**Calculated band gap, effective hole mass, effective electron mass and mean nearest-neighbour distance of crystals that contain cadmium**

This section reports band gap, effective hole mass, effective electron mass and mean nearest-neighbour distance of 8 crystals that contain cadmium, computed with WC in SIESTA. It is not shown here that all of these crystals are obtainable. Several may exist only on paper.

| crystal | structure | band gap (eV) | hole mass (mₑ) | electron mass (mₑ) | mean nearest-neighbour distance (Å) |
|---|---|---|---|---|---|
| Mg2Zn5CdO8 | Pm | 1.0 | 0.67 | 0.184 | 1.9792 |
| Zn3Cd2S5 | R3m | 1.5 | 0.44 | 0.153 | 2.3554 |
| Cd8Se3S5 | P3m1 | 0.7 | 0.33 | 0.092 | 2.5373 |
| Zn3Cd2SeS4 | R3m | 1.4 | 0.32 | 0.137 | 2.3854 |
| Cd5SeS4 | Cm | 1.0 | 0.27 | 0.103 | 2.5389 |
| MgCd3Se4 | Amm2 | 1.0 | 0.27 | 0.090 | 2.6155 |
| MgCd2HgTe4 | Cm | 0.8 | 0.17 | 0.067 | 2.8100 |
| Cd4TeSe3 | Cm | 0.4 | 0.13 | 0.048 | 2.6688 |

- At the upper end of the band gap range is Zn3Cd2S5 with 1.5 eV. At the lower end is Cd4TeSe3 with 0.4 eV.
- The effective electron mass and the band gap broadly rise together: a larger effective electron mass usually comes with a larger band gap.
- The tendency does not hold for Mg2Zn5CdO8 compared with Zn3Cd2SeS4. With a larger effective electron mass (0.184 mₑ, against 0.137 mₑ for Zn3Cd2SeS4), Mg2Zn5CdO8 has a smaller band gap, 1.0 eV against 1.4 eV.
- The 3 crystals that contain zinc have a mean band gap of 1.3 eV. For the others the mean is 0.8 eV.